Below are the mean nearest-neighbour distance, electron affinity, minimum direct gap and ionisation energy of 8 films with (11-20) faces, all computed with PBEsol using VASP.

| crystal | crystal structure | film | mean nearest-neighbour distance (Å) | electron affinity (eV) | minimum direct gap (eV) | ionisation energy (eV) |
|---|---|---|---|---|---|---|
| Mg2Zn3Se2S3(11-20) | R3m | 7.9 Å | 2.3446 | 3.55 | 2.574 | 6.123 |
| AlGaO3(11-20) | R3c | 9.8 Å | 1.8566 | 4.84 | 2.266 | 7.109 |
| Mg2Cd3Te5(11-20) | R3m | 9.2 Å | 2.7570 | 3.73 | 1.797 | 5.524 |
| GaInP2(11-20) | P3m1 | 8.0 Å | 2.3771 | 3.81 | 1.778 | 5.431 |
| Pb5Se2S3(11-20) | R-3m | 4.2 Å | 2.7323 | 3.18 | 1.652 | 4.824 |
| InAlN2(11-20) | R3m | 8.2 Å | 1.9151 | 4.37 | 0.860 | 5.190 |
| ZnCdO2(11-20) | – | 8 Å, Cd at the surface | 1.9829 | 5.04 | 0.747 | 5.791 |
| AlBSb2(11-20) | R3m | 8.0 Å | 2.3596 | 4.44 | 0.627 | 4.773 |

Of all entries, Mg2Zn3Se2S3(11-20) has the largest minimum direct gap (2.574 eV) and AlBSb2(11-20) the smallest minimum direct gap (0.627 eV). Ionisation energy and minimum direct gap mostly rise together: a higher ionisation energy usually means a larger minimum direct gap. ZnCdO2(11-20) goes against this: its ionisation energy is higher than that of GaInP2(11-20) (5.791 eV against 5.431 eV), yet its minimum direct gap is smaller (0.747 eV against 1.778 eV).